For this exercise, 11 films with (11-20) faces were calculated with PBE in GPAW 26.7.0, and the table gives their electron affinity, ionisation energy and minimum direct gap. The structures were not relaxed with the same method: that step was done earlier with PBEsol.

\begin{tabular}{lrrrrr}
\hline
crystal & crystal structure & film & electron affinity (eV) & ionisation energy (eV) & minimum direct gap (eV) \\
\hline
BaHfS3(11-20) & P3m1 & 4.4 Å & 2.575 & 5.4 & 2.9 \\
Zn2TeSe(11-20) & P3m1 & 6.2 Å & 3.441 & 5.6 & 2.2 \\
Al2SbP(11-20) & R3m & 4.1 Å & 3.485 & 5.4 & 1.9 \\
Si(11-20) & P6\_3/mmc & 15.3 Å, H-capped & 3.628 & 4.5 & 1.2 \\
ScTlSe2(11-20) & R-3m & 5.9 Å & 3.777 & 4.3 & 0.8 \\
Al2GaP3(11-20) & P3m1 & 3.9 Å & 3.779 & 5.9 & 2.2 \\
Zn5Si5Se2C5S3(11-20) & – & 8 Å, Se at the surface & 3.885 & 4.7 & 0.9 \\
MgCdSeS(11-20) & P3m1 & 8.3 Å & 3.958 & 6.3 & 2.4 \\
Al2InAs3(11-20) & P3m1 & 8.2 Å & 4.073 & 5.2 & 1.4 \\
MgGeSe3(11-20) & R3c & 9.9 Å & 4.109 & 5.1 & 1.2 \\
AlGaSbAs(11-20) & P3m1 & 6.3 Å & 4.529 & 5.0 & 0.9 \\
\hline
\end{tabular}

If we order the crystals by ionisation energy, the minimum direct gap mostly increases along the list as well. Check Al2GaP3(11-20) and BaHfS3(11-20) for yourself. Al2GaP3(11-20) has the higher ionisation energy (5.9 eV, against 5.4 eV for BaHfS3(11-20)), yet its minimum direct gap (2.2 eV) is smaller than that of BaHfS3(11-20) (2.9 eV).

Comparing AlGaSbAs(11-20) with Si(11-20) gives a further exception. With an ionisation energy of 5.0 eV, AlGaSbAs(11-20) lies above Si(11-20) at 4.5 eV, so AlGaSbAs(11-20) has the higher ionisation energy. Even so, its minimum direct gap of 0.9 eV is smaller than the 1.2 eV found for Si(11-20). The largest minimum direct gap in the table is that of BaHfS3(11-20), at 2.9 eV. At the other end stands ScTlSe2(11-20), with 0.8 eV.